Outward shift of the neighbours and maximum gap near the Fermi level of yttrium vacancies

We calculated the outward shift of the neighbours and maximum gap near the Fermi level of 6 yttrium vacancies with r2SCAN+rVV10. The runs were done in the unnamed plane-wave code. The table shows the results.

```
crystal   crystal structure                                     defect  mean outward shift of neighbours (Å)  max. gap near the Fermi level (eV)
Y2ScAlO6                 R3  Y vacancy (site 2 of 2), cell of 39 atoms                                  0.24                                4.82
LaY3O6                 P3m1  Y vacancy (site 2 of 3), cell of 29 atoms                                  0.18                                4.18
YTaO4                  P2/c                Y vacancy, cell of 23 atoms                                  0.14                                3.08
YNbO4                  C2/c                Y vacancy, cell of 23 atoms                                  0.17                                2.57
Y2Mn2O7               Fd-3m                Y vacancy, cell of 43 atoms                                 -0.10                                1.16
Y2CS                   R-3m                Y vacancy, cell of 27 atoms                                  0.13                                0.53
```

The outward shift of the neighbours is largest for the Y vacancy in Y2ScAlO6 (0.24 Å) and smallest for the Y vacancy in Y2Mn2O7 (-0.10 Å). Crystals with a larger maximum gap near the Fermi level mostly have a larger outward shift of the neighbours. One exception is the Y vacancy in YTaO4. It has a larger maximum gap near the Fermi level than the Y vacancy in YNbO4 (3.08 eV against 2.57 eV), but a smaller outward shift of the neighbours (0.14 Å against 0.17 Å).